Maximum gap near the Fermi level, change in volume per atom and distance to the site's neighbours of point defects in crystals that contain arsenic

Here we report the maximum gap near the Fermi level, change in volume per atom and distance to the site's neighbours for 10 point defects in crystals that contain arsenic, all calculated with r2SCAN using the unnamed plane-wave code.

| crystal | crystal structure | defect | max. gap near the Fermi level (eV) | change in volume (%) | mean distance to neighbours (Å) |
|---|---|---|---|---|---|
| Al2GaAsP2 | I-4m2 | 25% Pb | 0.599 | 6.9 | 2.720 |
| Ga5As2P3 | R3m | Pb-doped, cell of 30 atoms | 0.888 | 3.1 | 2.701 |
| Al5Ga3AsP7 | R3m | Sn-doped, cell of 48 atoms | 1.561 | 1.1 | 2.541 |
| AlInAsP | Pmm2 | Se-doped, cell of 32 atoms | 1.397 | 1.0 | 2.649 |
| GaAs | wurtzite | Au-doped, cell of 36 atoms | 0.573 | 0.3 | 2.501 |
| Al2SbAs | Cm | 4.17% Ge | 0.764 | 0.3 | 2.644 |
| Al4SbAs3 | P-42m | 3.12% Si, +1.5% biaxial strain in the (001) plane | 0.919 | -0.2 | 2.492 |
| AlGa2InAs4 | P-4m2 | Cd-doped, cell of 32 atoms | 0.751 | -0.2 | 2.614 |
| Ga4In2As3P3 | P1 | Si-doped, cell of 36 atoms | 0.837 | -0.9 | 2.369 |
| Al4SbAs2P | P-42m | N-doped, cell of 64 atoms | 0.781 | -2.0 | 2.024 |

N-doped Al4SbAs2P shows the smallest distance to the site's neighbours (2.024 Å), while Al2GaAsP2 with 25% Pb shows the largest (2.720 Å). The change in volume per atom and the distance to the site's neighbours tend to rise together: a larger change in volume per atom usually comes with a larger distance to the site's neighbours. Sn-doped Al5Ga3AsP7 breaks the pattern relative to Al2SbAs with 4.17% Ge. Its change in volume per atom is larger (1.1 % against 0.3 %), while its distance to the site's neighbours is smaller (2.541 Å against 2.644 Å).